Computed values for single layers: minimum direct gap and electron affinity

Below, the minimum direct gap and electron affinity of 11 single layers are shown. These values were obtained from HSE06@PBE calculations in GPAW 26.7.0. A separate method, rVV10, was used earlier to relax the structures.

| crystal | minimum direct gap (eV) | electron affinity (eV) |
|---|---|---|
| Sb2Se3 | 1.3 | 4.3 |
| GeSnBi4Te8 | 1.3 | 4.2 |
| SnSe | 1.4 | 3.2 |
| MoTe2 | 1.5 | 3.4 |
| WSe2 | 2.1 | 3.2 |
| SnS | 2.1 | 2.9 |
| MoS2 | 2.3 | 3.9 |
| AgBP2S6 | 2.3 | 4.1 |
| GeS | 2.6 | 3.0 |
| PbO | 3.6 | 1.8 |
| AlN | 4.9 | 2.2 |

In most cases, a larger minimum direct gap goes with a smaller electron affinity. Exceptions may occur. AgBP2S6 is an exception. Its minimum direct gap is larger than that of SnSe (2.3 eV against 1.4 eV). Yet its electron affinity, 4.1 eV, is larger than that of SnSe, 3.2 eV. A mean minimum direct gap of 1.6 eV is obtained for the 3 crystals that contain selenium. The remaining crystals give 2.6 eV.